Table of crystals that contain tin with their computed density, band gap, volume per atom and formation energy

Let's start with the table. It holds the density, band gap, volume per atom and formation energy of 8 crystals that contain tin, all computed with MS2 in VASP.

```
crystal,structure,density (g/cm³),band gap (eV),volume per atom (Å³),formation energy (eV/atom)
SnSiO4,P6_3mc,2.61,3.3,22.325,-2.10
SiSn3O8,P3m1,2.79,2.2,25.382,-1.68
CsSnI2Br,P4/mmm,4.32,0.3,45.002,-1.16
Sr6SnPbO2,Fm-3m,5.33,0.0,27.532,-1.56
Sr2HfSnO6,C2/m,7.03,4.5,13.432,-3.03
GeSn2Pb3,Imm2,7.24,0.0,35.628,0.24
Nb6InSn,Pm-3,8.94,0.0,18.367,-0.16
InAu6Sn,Fm-3m,16.34,0.0,17.983,-0.09
```

The formation energy and the density mostly go up together here. Where the formation energy is higher, the density is usually higher too. Not every pair fits. For SiSn3O8 the formation energy is -1.68 eV/atom and for Sr2HfSnO6 it is -3.03 eV/atom, so SiSn3O8 is ahead there. Its density, however, is lower: 2.79 g/cm³ for SiSn3O8, 7.03 g/cm³ for Sr2HfSnO6. If we split the table, the 4 crystals that contain oxygen average 4.44 g/cm³ in density, and the others average 9.21 g/cm³.